**Calculated minimum direct gaps of crystals of two elements**

This page collects calculated minimum direct gaps for 6 crystals of two elements. The calculations used PBEsol as implemented in VASP 6.6.1. The crystal structures were relaxed beforehand with PBE. Unlike the other columns, the mean atomic mass needs no calculation and follows from the formula.

| crystal | minimum direct gap (eV) | mean atomic mass (u) |
|---|---|---|
| HfO2 (P2_1/c) | 3.975 | 70.2 |
| CdF2 (fluorite) | 3.272 | 50.1 |
| ZrSe2 (I-42d) | 1.950 | 83.1 |
| As2Te3 (C2/m) | 0.530 | 106.5 |
| ZnO (wurtzite) | 0.624 | 40.7 |
| GeC (zinc blende) | 3.136 | 42.3 |

The largest minimum direct gap in the table belongs to HfO2 (3.975 eV), the smallest to As2Te3 (0.530 eV). In this set, the minimum direct gap does not follow the mean atomic mass in any clear way.